Formation energy, volume per atom, band gap and density of crystals of space group Cm: calculated values

The table below gives the formation energy, volume per atom, band gap and density of 21 crystals of space group Cm, calculated with vdW-DF-cx in SIESTA. Calculations of this kind do not show whether all of these crystals can actually be made, and some of them exist only on paper.

| crystal | formation energy (eV/atom) | volume per atom (Å³) | band gap (eV) | density (g/cm³) |
|---|---|---|---|---|
| AlGaO3 | -2.56 | 10.147 | 3.01 | 4.7 |
| InB2N3 | -0.60 | 10.744 | 0.00 | 4.6 |
| Mn3TlAuO8 | -1.45 | 11.617 | 0.00 | 7.6 |
| GaInO3 | -1.75 | 12.228 | 1.01 | 6.3 |
| Mg2Zn3CdO6 | -1.88 | 12.806 | 1.20 | 4.9 |
| HfAg2SnO4 | -1.68 | 13.300 | 0.00 | 9.0 |
| TaReWP3 | -0.52 | 14.715 | 0.00 | 12.1 |
| GePbO2 | -1.21 | 16.946 | 1.31 | 7.6 |
| AlGa2As2N | -0.41 | 18.794 | 0.00 | 4.9 |
| TaMo3TeS7 | -1.06 | 18.908 | 0.00 | 6.0 |
| TaW3TeS7 | -0.99 | 18.963 | 0.00 | 7.9 |
| GaInSbN | -0.06 | 20.615 | 0.00 | 6.5 |
| Si2Ge2Se7S | -0.35 | 22.024 | 0.00 | 4.9 |
| GeSnSe2 | -0.41 | 25.413 | 0.19 | 5.7 |
| Ga8Sb3As5 | -0.22 | 25.732 | 0.00 | 5.2 |
| Mg2ZnCdSe4 | -0.94 | 26.660 | 1.50 | 4.2 |
| In6Sb3PN2 | 0.16 | 26.939 | 0.00 | 5.7 |
| GaInSbP | -0.09 | 27.754 | 0.00 | 5.0 |
| GaInSbAs | -0.12 | 29.265 | 0.00 | 5.4 |
| AlGa2InSb3As | -0.15 | 29.468 | 0.00 | 5.1 |
| Ga2In2Sb3As | -0.12 | 30.920 | 0.00 | 5.4 |

There is a general tendency for the formation energy to be higher where the volume per atom is larger. An exception can be seen in HfAg2SnO4, whose volume per atom (13.300 Å³) is larger than that of InB2N3 (10.744 Å³), while its formation energy (-1.68 eV/atom) is lower than that of InB2N3 (-0.60 eV/atom). Comparing Mg2ZnCdSe4 with GaInSbN gives a further counterexample: the volume per atom is 26.660 Å³ for Mg2ZnCdSe4 and 20.615 Å³ for GaInSbN, whereas the formation energy is -0.94 eV/atom for Mg2ZnCdSe4 and -0.06 eV/atom for GaInSbN, so the formation energy of Mg2ZnCdSe4 is lower despite its larger volume per atom. In the series GaInSbN 20.615 Å³, GaInSbP 27.754 Å³, GaInSbAs 29.265 Å³, where only one element changes down a group of the periodic table, the volume per atom rises at each step. The largest volume per atom belongs to Ga2In2Sb3As (30.920 Å³), and the smallest volume per atom to AlGaO3 (10.147 Å³).